This table holds calculated lattice parameter a and effective hole mass for 11 crystals of space group R3 that contain oxygen. The method was r2SCAN, and the program was the unnamed code.

| crystal | a (Å) | hole mass (mₑ) |
|---|---|---|
| LiV2HO6 | 4.676 | 2.894 |
| NaLiTa2O6 | 5.284 | 2.540 |
| NaTi2BiO6 | 5.462 | 2.428 |
| HfTiZn2O6 | 5.183 | 2.271 |
| Zn4Si3GeO12 | 4.887 | 2.090 |
| ScAl2InO6 | 5.104 | 2.014 |
| LiTa2HO6 | 4.856 | 1.903 |
| LiNb2HO6 | 4.858 | 1.748 |
| AlGa2InO6 | 5.062 | 1.702 |
| AlGaO3 | 4.931 | 1.679 |
| Sc2AlInO6 | 5.236 | 1.671 |

The effective hole mass gives no useful guide to the lattice parameter a for these crystals.

Calculations like these do not tell whether a crystal can actually be made. Several of the crystals here exist only on paper.